Calculated outward shift of the neighbours, density of states near the Fermi level and maximum shift of a host atom of point defects in crystals that contain silver

The outward shift of the neighbours, density of states near the Fermi level and maximum shift of a host atom in this table belong to 11 point defects in crystals that contain silver and result from calculations with PBEsol in VASP 6.6.1.

| crystal | crystal structure | defect | mean outward shift of neighbours (Å) | DOS within 0.4 eV of the Fermi level (states/eV per atom) | max. shift of a host atom (Å) |
|---|---|---|---|---|---|
| YAgAu4 | F-43m | Y-on-Au antisite, cell of 24 atoms | 0.00 | 0.42 | 1.0 |
| Ag5Pb2O6 | P-31m | O vacancy, cell of 25 atoms | −0.23 | 0.19 | 0.5 |
| Ag3O4 | P2_1/c | Ag vacancy (site 2 of 2), cell of 27 atoms | 0.21 | 0.33 | 0.3 |
| CaAg | Cmcm | Ag-on-Ca antisite, cell of 24 atoms | −0.14 | 0.51 | 0.2 |
| NaAg2 | cubic Laves | Na vacancy, cell of 23 atoms | −0.02 | 0.27 | 0.2 |
| Ti2Ag2SiGe | Pmn2_1 | Ti vacancy (7-fold site), cell of 23 atoms | −0.04 | 0.66 | 0.1 |
| CuAgRu | I4mm | Cu-on-Ru antisite, cell of 27 atoms | −0.01 | 0.80 | 0.1 |
| In4CuAg | I422 | Ag vacancy, cell of 23 atoms | −0.10 | 0.42 | 0.1 |
| Li3Ag | Fm-3m | Li-on-Ag antisite, cell of 32 atoms | 0.08 | 0.38 | 0.1 |
| Al6Ag | C2/m | Ag-on-Al antisite (next to 3 Ag and 9 Al), cell of 28 atoms | 0.00 | 0.41 | 0.1 |
| CdAg | CsCl type | Ag-on-Cd antisite, cell of 32 atoms | −0.02 | 0.25 | 0.0 |

Of all entries, the Cu-on-Ru antisite in CuAgRu shows the highest density of states near the Fermi level (0.80 states/eV per atom) and the O vacancy in Ag5Pb2O6 the lowest (0.19 states/eV per atom). The density of states near the Fermi level goes up and down with no clear dependence on the maximum shift of a host atom.